The table summarizes the formation energy and volume per atom computed for 13 crystals of three elements, using the PBE method as implemented in the unnamed plane-wave code. The mean atomic mass column is determined by the formula of each crystal, not by the calculations.

```
crystal    structure  mean atomic mass (u)  formation energy (eV/atom)  volume per atom (Å³)
TiVO4           Cmmm                    27                      -2.649                  10.4
WSO6            P4mm                    39                      -1.254                  12.9
CsYMg8          C2/m                    42                       0.146                  30.1
MgCdO2          R-3m                    42                      -1.794                  11.6
TiAl2Co3        Pmma                    46                      -0.567                  12.2
TiWO4        P-42_1m                    49                      -2.404                  11.1
GdMnO3          R-3c                    52                      -2.555                  11.6
TaAl10W         P312                    53                      -0.171                  15.9
Co2SiGe       P4/mmm                    55                      -0.170                  11.7
InNi2As       Pmn2_1                    77                      -0.232                  15.4
HfTaN2         P-3m1                    97                      -1.055                  11.5
GaInSb2          R3m                   107                      -0.122                  33.3
Ag2Ir3Ru5       Cmmm                   130                       0.397                  14.7
```

A larger volume per atom is generally accompanied by a higher formation energy, although the trend is not strict. This tendency is not followed by WSO6 and Co2SiGe. Although the volume per atom of WSO6 is larger (12.9 Å³ against 11.7 Å³), its formation energy of -1.254 eV/atom is lower than the -0.170 eV/atom of Co2SiGe. With 33.3 Å³, the volume per atom of GaInSb2 is the largest in the set. The smallest volume per atom, 10.4 Å³, is calculated for TiVO4. When the crystals are divided according to whether they contain oxygen, mean volumes per atom of 11.5 Å³ (for the 5 that do) and 18.1 Å³ (for the others) are obtained. Although the volumes per atom of GdMnO3 and HfTaN2 are almost equal, at 11.6 Å³ and 11.5 Å³, their formation energies differ markedly, at -2.555 eV/atom and -1.055 eV/atom.